### Static permittivity, electronic permittivity and volume per atom for a set of crystals of four elements

For 14 crystals of four elements, the static permittivity, electronic permittivity and volume per atom were calculated with PBE, using VASP 6.6.1, and are given below.

```
crystal,structure,static relative permittivity,electronic relative permittivity,volume per atom (Å³)
K2SnH6O6,R-3,7.2,2.716,10.99
ZnCdC2O6,R-3,10.4,3.378,10.88
SiGeN2O,Cm,6.9,3.734,13.09
Mg2Se3C2O3,C2,7.9,3.842,20.57
Li2BiSbO6,R3,13.0,4.301,12.46
MgCdSn2O6,R3,12.4,4.420,12.58
Ba4SnPbO8,P2/m,19.9,4.676,17.86
Ba2LiReO6,Fm-3m,30.9,4.717,13.74
LuAl2BiO6,R3,30.8,5.153,10.87
Ba2ScNbO6,Fm-3m,64.8,5.183,14.24
TaNbB2O8,I-4m2,16.6,5.564,9.07
ZrSnPb2O6,Cm,60.5,5.800,14.73
K2SnAs2S6,P-3,12.3,6.163,26.83
Sc2Al3GaN6,C2/m,35.9,7.572,9.85
```

The calculated electronic permittivity was highest for Sc2Al3GaN6 (7.572) and lowest for K2SnH6O6 (2.716). In most cases, a higher static permittivity went with a higher electronic permittivity. Ba2LiReO6 and K2SnAs2S6 went against this. With a static permittivity of 30.9, Ba2LiReO6 exceeded K2SnAs2S6, at 12.3, yet the electronic permittivity of Ba2LiReO6 was 4.717 and thus lower than the 6.163 of K2SnAs2S6.